Here are the calculated formation energy and volume per atom of 11 crystals that contain rhenium. Method: PBEsol, run in GPAW.

```
crystal            formation energy (eV/atom)  volume per atom (Å³)
TaReW2 (F-43m)                         -0.135                 15.80
Ba2ReGeO6 (P-3m1)                      -2.042                 14.76
ReO3 (P6_322)                          -1.631                 11.28
GaHgRe2 (P4/mmm)                        0.653                 15.72
Re2W5 (C2/m)                            0.080                 15.39
Ca2ScReO6 (Fm-3m)                      -2.655                 12.26
Zr3HfRe8 (P3m1)                        -0.356                 17.00
LaRe2SiC (Cmcm)                        -0.421                 16.13
Co2ReSi (Heusler)                       0.043                 11.76
ZrHf3Re8 (P3m1)                        -0.367                 16.91
Ni4Re (I4/m)                           -0.077                 11.10
```

In volume per atom, Ni4Re sits at the bottom with 11.10 Å³. Zr3HfRe8 sits at the top with 17.00 Å³. In this set, the formation energy does not follow the volume per atom in any clear way. With 11.28 Å³ and 11.10 Å³, ReO3 and Ni4Re are nearly equal in volume per atom. Their formation energy is not: -1.631 eV/atom versus -0.077 eV/atom.